The table below collects the bulk modulus and elastic constant C44 of 8 crystals of two elements, all of them calculated with non-SCC DFTB in DFTB+ 25.1.

| crystal | structure | bulk modulus (GPa) | C44 (GPa) |
|---|---|---|---|
| SiO2 | P3_221 | 24.4 | 47 |
| SiO2 | P3_121 | 24.6 | 47 |
| SiC | wurtzite | 194.7 | 163 |
| SiC | R3m | 197.1 | 167 |
| SiC | P6_3mc | 197.4 | 168 |
| SiC | zinc blende | 198.8 | 218 |
| Si3N4 | P6_3/m | 315.2 | 87 |
| SiO2 | rutile | 484.8 | 282 |

Comparing the elastic constant C44 with the bulk modulus, one finds that the two mostly rise together, a higher elastic constant C44 going with a higher bulk modulus in most of the table. A departure from this tendency is seen for SiC (R3m) and Si3N4. Of the two, SiC (R3m) has the higher elastic constant C44, 167 GPa compared with 87 GPa, whereas its bulk modulus, 197.1 GPa, is lower than the 315.2 GPa of Si3N4.